Below are the calculated densities of states near the Fermi level of 13 crystals that contain germanium. The calculations used optB88-vdW as implemented in SIESTA 5.4.2. The geometries of the crystals come from an earlier relaxation with PBEsol. The mean atomic mass is not a result of the calculations, but follows directly from the chemical formula.

```
crystal             DOS within 0.2 eV of the Fermi level (states/eV per atom)  mean atomic mass (u)
NiPtIr2Ge4 (Pm)                                                          0.22                 116.1
AgIrGe2 (Pmn2_1)                                                         0.33                 111.3
Ge3Sn4 (C2/m)                                                            0.46                  99.0
CoPtSiGe (Pmc2_1)                                                        0.25                  88.7
Pd2SiGe (P2_1/m)                                                         0.25                  78.4
NbWSi3Ge (Amm2)                                                          0.27                  72.3
Mn2CoRhGe2 (P-6m2)                                                       0.70                  69.5
Co3Pd3Si2Ge (Pm)                                                         0.80                  69.4
TiVGe4 (F222)                                                            0.46                  64.9
Mn2ZnCoGe2 (P-6m2)                                                       0.58                  63.2
TiGe (rock salt)                                                         0.29                  60.2
Si2Ge2SnC (Imm2)                                                         0.22                  55.4
Si4GeC3 (Cm)                                                             0.11                  27.6
```

Knowing the mean atomic mass of a crystal in this set says little about its density of states near the Fermi level. Among these crystals, Co3Pd3Si2Ge has the highest density of states near the Fermi level, 0.80 states/eV per atom, and Si4GeC3 has the lowest, 0.11 states/eV per atom.

These results do not tell us whether all of the crystals can be made. Some of them exist only on paper.